## Computed data for crystals of two elements: Fermi velocity and density of states near the Fermi level

All values in the table were calculated with r2SCAN in GPAW and give the Fermi velocity and density of states near the Fermi level of 14 crystals of two elements.

```
crystal             mean Fermi velocity (×10⁵ m/s)  DOS within 0.2 eV of the Fermi level (states/eV per atom)
LiTl (Fd-3m)                                 7.693                                                      0.217
CdCu (CsCl type)                            14.544                                                      0.248
Al2Cu (CdI2 type)                            9.803                                                      0.251
AlCu3 (Fm-3m)                               12.317                                                      0.255
LiZn (Fd-3m)                                10.655                                                      0.292
LiPb (P4/mmm)                               14.119                                                      0.335
WSi2 (P6/mmm)                                8.137                                                      0.400
NbW2 (CdI2 type)                             8.132                                                      0.418
MoN (WC type)                                6.315                                                      0.542
W2N (R-3m)                                   3.981                                                      0.544
TiMo3 (R-3m)                                 5.420                                                      0.777
V2Cl (C222)                                  2.537                                                      0.891
AgMo (CsCl type)                             4.156                                                      1.282
CsSb (zinc blende)                           0.621                                                      5.362
```

The density of states near the Fermi level is highest for CsSb (5.362 states/eV per atom) and lowest for LiTl (0.217 states/eV per atom). The crystals with a higher density of states near the Fermi level mostly have a lower Fermi velocity. Against this tendency, LiPb has a higher density of states near the Fermi level than LiTl (0.335 states/eV per atom and 0.217 states/eV per atom) and still a higher Fermi velocity (14.119 ×10⁵ m/s and 7.693 ×10⁵ m/s).